Below are the density of states near the Fermi level and surface energy of 10 films with (11-20) faces. All values come from PBE calculations run in GPAW.

```
crystal           crystal structure    film  DOS within 0.2 eV of the Fermi level (states/eV per atom)  surface energy (J/m²)
InPb(11-20)                    R-3m  14.0 Å                                                        0.5                  0.341
LuSi2(11-20)                 P6/mmm   8.2 Å                                                        0.3                  0.569
InCu2Sb(11-20)                P-6m2  12.6 Å                                                        0.4                  0.737
SrZnAlSi2(11-20)               P3m1   6.2 Å                                                        0.3                  0.741
WMoSb2(11-20)                 P-6m2   7.1 Å                                                        0.7                  0.808
YCd2(11-20)                  P6/mmm   9.9 Å                                                        1.1                  1.024
ZrTe(11-20)                 WC type  11.4 Å                                                        0.6                  1.059
HfWN2(11-20)                  P-6m2   3.7 Å                                                        0.6                  1.316
Ir(11-20)                       hcp   5.5 Å                                                        1.7                  2.938
Re(11-20)                       hcp   9.7 Å                                                        0.7                  3.132
```

Broadly speaking, the crystals whose density of states near the Fermi level is higher are also the ones whose surface energy is higher. For InPb(11-20) against SrZnAlSi2(11-20) it works the other way: the higher density of states near the Fermi level belongs to InPb(11-20) (0.5 states/eV per atom against 0.3 states/eV per atom), but the surface energy of InPb(11-20) is lower (0.341 J/m² against 0.741 J/m²).